# Calculated formation energy and density for crystals that contain tantalum

Using VASP at the SOGGA level, we computed the formation energy and density of 12 crystals that contain tantalum. The table collects these results. Mind that the mean atomic mass was not calculated in the same sense as the other columns: it is fixed by the chemical formula.

\begin{tabular}{lrrrr}
\hline
crystal & structure & mean atomic mass (u) & formation energy (eV/atom) & density (g/cm³) \\
\hline
TiTa3C4 & Pmmm & 79.85 & -0.771 & 12.44 \\
TaMoC2 & P-6 & 75.23 & 0.003 & 11.12 \\
TaPt5 & C2/m & 192.73 & -0.539 & 21.20 \\
TaIr5 & C2/m & 190.34 & -0.350 & 21.94 \\
ZrTaC2 & P-6 & 74.05 & 0.006 & 9.43 \\
TaCo5 & C2/m & 79.27 & -0.080 & 11.74 \\
HfTa3C4 & Pmmm & 96.17 & -0.779 & 14.31 \\
TaCu5 & C2/m & 83.11 & 0.104 & 11.11 \\
TaAg5 & C2/m & 120.05 & 0.181 & 12.11 \\
Ta3MoC4 & Pmmm & 85.86 & -0.479 & 13.31 \\
Ta3B2 & P4/mbm & 112.89 & -0.749 & 15.18 \\
TaNbC2 & P-6 & 74.47 & -0.097 & 10.46 \\
\hline
\end{tabular}

Crystals with a higher density mostly have a lower formation energy, although this is a tendency rather than a strict rule. The tendency does not hold for TaIr5 and TiTa3C4. The density of TaIr5 is higher, 21.94 g/cm³ against 12.44 g/cm³, but its formation energy, -0.350 eV/atom, is higher than that of TiTa3C4, -0.771 eV/atom. Compare also TaAg5 with TaNbC2. With 12.11 g/cm³ against 10.46 g/cm³, TaAg5 has the higher density, while its formation energy is higher: 0.181 eV/atom for TaAg5 and -0.097 eV/atom for TaNbC2. No crystal in the table exceeds TaAg5 in formation energy (0.181 eV/atom), and none falls below HfTa3C4 (-0.779 eV/atom).